Values of change in volume per atom and maximum gap near the Fermi level obtained for point defects in crystals that contain titanium

Calculations with PBEsol in VASP gave the change in volume per atom and maximum gap near the Fermi level of 7 point defects in crystals that contain titanium, which are collected in the table below.

| crystal | crystal structure | defect | change in volume (%) | max. gap near the Fermi level (eV) |
|---|---|---|---|---|
| HfTiPb2O6 | R3m | 12.5% Ag | -2.59 | 2.18 |
| TiRuTe | half-Heusler | Se-doped, cell of 24 atoms | -1.28 | 0.72 |
| LaTiNO2 | I2_12_12_1 | Y-doped, cell of 30 atoms | -0.87 | 1.45 |
| BaTiSe3 | P3m1 | 5.56% As | -0.10 | 0.38 |
| ZrTiPb2O6 | P4mm | Sb-doped, cell of 40 atoms | 0.92 | 2.25 |
| TiNF | I4_1md | In-doped, cell of 30 atoms | 2.81 | 1.70 |
| Li5TiP3 | C2/c | Bi-doped, cell of 36 atoms | 3.56 | 0.74 |

Within this table, the change in volume per atom showed no consistent dependence on the maximum gap near the Fermi level.